The table lists the Debye temperature, volume per atom and elastic constant C12 of 6 crystals of space group I4/mmm, calculated with LDA in SIESTA.

```
crystal     elastic Debye temperature (K)  volume per atom (Å³)  C12 (GPa)
VAl3                                725.2                  14.0      103.4
TaAl3                               534.2                  15.1      107.1
Sn                                  149.9                  26.2       53.3
TiH2                                417.8                   6.8      125.8
Li3BrCl2                            388.8                  16.8       21.0
SnPb2TeSe2                          211.7                  29.0       59.3
```

The elastic constant C12 is highest for TiH2 (125.8 GPa) and lowest for Li3BrCl2 (21.0 GPa). In most of the table, where the volume per atom is larger, the elastic constant C12 is lower. SnPb2TeSe2 and Li3BrCl2 run against this tendency. Although the volume per atom of SnPb2TeSe2 is larger, 29.0 Å³ as against 16.8 Å³, its elastic constant C12 (59.3 GPa) is higher than that of Li3BrCl2 (21.0 GPa).